Density and volume per atom for a set of crystals that contain indium

I run SevenNet-l3i5+D3(BJ) calculations in SevenNet 0.13.0 for 13 crystals that contain indium, and the table shows the resulting density and volume per atom. No calculation goes into the mean atomic mass. The formula fixes it.

```
crystal,mean atomic mass (u),density (g/cm³),volume per atom (Å³)
InTe (P-6m2),121.21,5.76,34.9
In2TeSe (Cm),109.05,5.60,32.4
InCuSe2 (I-42d),84.08,5.72,24.4
Al2GaIn3Se4S2 (Cm),70.68,4.52,26.0
In2O3 (Ia-3),55.53,6.87,13.4
Y3InN4 (R-3m),54.70,6.46,14.1
ScInN2 (R-3m),46.95,6.48,12.0
Zn2AlIn3O8 (R-3m),45.01,6.13,12.2
Zn3GaInO6 (R3m),43.33,5.80,12.4
In2PO5 (P-1),42.58,5.55,12.7
InAlN2 (P3m1),42.45,5.42,13.0
YAlGaInO6 (R3),39.64,5.80,11.3
Sc3AlIn2N6 (Cm),39.63,5.79,11.4
```

On the whole, the volume per atom rises with the mean atomic mass: where the mean atomic mass is higher, the volume per atom tends to be larger too. ScInN2 and InAlN2 go against this: ScInN2 has the higher mean atomic mass (46.95 u against 42.45 u), yet its volume per atom is smaller, 12.0 Å³ against 13.0 Å³.